### Band gaps of crystals of four elements

We calculated band gaps for 15 crystals of four elements with optB88-vdW, using CP2K. The table gives the results. The calculations use structures relaxed with PBE+D3(BJ). The mean atomic mass is not a calculated result but follows from the formula.

| crystal | structure | band gap (eV) | mean atomic mass (u) |
|---|---|---|---|
| ZrHfN2Cl2 | R3m | 1.94 | 61.44 |
| ZrHfSnS6 | P3m1 | 0.78 | 64.53 |
| Hf3TeSe2S3 | P31m | 0.40 | 101.91 |
| Hf4Te3Se4S | P3m1 | 0.00 | 120.39 |
| HfTiGe2O8 | Pmm2 | 1.99 | 41.63 |
| TiWSe2S2 | Cm | 0.00 | 75.63 |
| ReW2MoS8 | P3m1 | 0.00 | 75.53 |
| W2Mo2Te7S | Pm | 0.00 | 123.74 |
| ZrHfSnTe6 | P3m1 | 0.00 | 128.22 |
| Au2PH2Cl | Pm | 0.64 | 77.06 |
| Ga2Au2Se3S | P3m1 | 0.00 | 100.29 |
| ZrHfSnSe6 | P3m1 | 0.23 | 95.81 |
| Hf2TeSeS2 | P3m1 | 0.00 | 104.61 |
| YBiTeO2 | I4mm | 1.03 | 91.50 |
| Ti2Cd2P3Cl3 | C2/m | 0.31 | 51.98 |

- The series ZrHfSnS6 0.78 eV, ZrHfSnSe6 0.23 eV, ZrHfSnTe6 0.00 eV varies one element down a group, and the band gap goes down with every step.
- Where the band gap is larger, the mean atomic mass is mostly lower.
- One exception is Hf3TeSe2S3 compared with ReW2MoS8: its band gap is larger (0.40 eV against 0.00 eV), but its mean atomic mass is higher (101.91 u against 75.53 u).
- The tendency also fails for YBiTeO2 and Ti2Cd2P3Cl3. With band gap values of 1.03 eV and 0.31 eV, YBiTeO2 has the larger band gap, yet its mean atomic mass, 91.50 u, is higher than that of Ti2Cd2P3Cl3, 51.98 u.
- Averaged over the 8 crystals that contain sulfur, the band gap is 0.15 eV. For the rest it is 0.88 eV.

The calculations do not establish that these crystals can all be made. Some have never existed outside of paper.